Data on minimum optical phonon frequency and Poisson's ratio for crystals of space group P3m1 that contain sulfur

Listed below are 9 crystals of space group P3m1 that contain sulfur with their minimum optical phonon frequency and Poisson's ratio, all calculated with Stillinger-Weber in LAMMPS.

```
crystal	min. optical phonon at Γ (cm⁻¹)	Poisson's ratio
CdHg2Te2S	35	0.33
ZnHg2S3	48	0.35
Zn6TeSe2S3	40	0.33
Zn6Se5S	39	0.31
CdHg4S5	18	0.32
Zn5HgTe3S3	31	0.33
Hg3TeS2	37	0.36
CdZnS2	98	0.29
Zn3Te2S	55	0.33
```

Among all entries, Hg3TeS2 shows the highest Poisson's ratio (0.36) and CdZnS2 the lowest (0.29). Here, Poisson's ratio and minimum optical phonon frequency show no consistent connection.